### Crystals that contain tin and their calculated mean nearest-neighbour distance, density and density of states near the Fermi level

Calculated values of the mean nearest-neighbour distance, density and density of states near the Fermi level are reported here for 16 crystals that contain tin. All calculations used r2SCAN as implemented in VASP.

| crystal | structure | mean nearest-neighbour distance (Å) | density (g/cm³) | DOS within 0.2 eV of the Fermi level (states/eV per atom) |
|---|---|---|---|---|
| ZrRh2Sn | Heusler | 2.8105 | 10.10 | 0.9 |
| Mn2AlGaSn2 | P4mm | 2.6920 | 6.61 | 0.5 |
| Cu2GeSnP4 | I-4 | 2.3002 | 4.65 | 0.5 |
| ZrHfSnS6 | P3m1 | 2.6455 | 4.99 | 0.4 |
| AgSn | WC type | 2.9937 | 8.48 | 0.3 |
| InAg3Au2Sn2 | Pm | 2.8307 | 10.71 | 0.3 |
| InAg6Sn | Pmm2 | 2.9103 | 9.52 | 0.3 |
| CuAgSn | I4mm | 2.7565 | 9.04 | 0.3 |
| Sn2C | antifluorite | 2.7344 | 6.58 | 0.3 |
| InAg5Sn2 | Pmm2 | 2.9490 | 9.24 | 0.3 |
| GeSn2Pb3 | Cm | 2.7728 | 7.11 | 0.2 |
| Si2Sn3Pb3 | Pmm2 | 2.7532 | 6.43 | 0.2 |
| Si2GeSnN4 | I-4 | 1.9242 | 4.97 | 0.1 |
| CuSnPF | P4/mmm | 2.2456 | 5.61 | 0.1 |
| Si3Ge3SnC | Pmm2 | 2.2179 | 4.64 | 0.1 |
| Ge2Sn | C2/m | 2.5208 | 5.47 | 0.0 |

As a rule, though not without exception, the crystals with a larger mean nearest-neighbour distance also show a higher density. The tendency does not hold for AgSn and ZrRh2Sn. Although AgSn has a larger mean nearest-neighbour distance (2.9937 Å, against 2.8105 Å for ZrRh2Sn), its density of 8.48 g/cm³ is lower than the 10.10 g/cm³ of ZrRh2Sn. For the 3 crystals that contain indium, the density averages 9.82 g/cm³. The remaining crystals average 6.51 g/cm³.